# Values of band gap and layer spacing across sheets that contain tellurium

We report the calculated band gap and layer spacing of 6 sheets that contain tellurium. All values come from r2SCAN+D3(BJ) runs in GPAW 26.7.0.

| crystal | form | band gap (eV) | layer spacing (Å) |
|---|---|---|---|
| Ga2TeSe | turned 180°, Se over a hollow | 1.4 | 8.25 |
| HgPbTe2 | 2 layers | 0.3 | 8.23 |
| PdPtTeS | 4 layers | 0.0 | 6.32 |
| NbWTe2S2 | 2 layers | 0.0 | 6.44 |
| MoTeS | turned 180°, Te over S | 0.0 | 7.18 |
| HfTe2 | 3 layers | 0.0 | 6.96 |

The layer spacing spans from 6.32 Å for PdPtTeS to 8.25 Å for Ga2TeSe. Crystals with a larger band gap tend to have a larger layer spacing as well. The 3 crystals that contain sulfur have a mean layer spacing of 6.65 Å, the others one of 7.81 Å.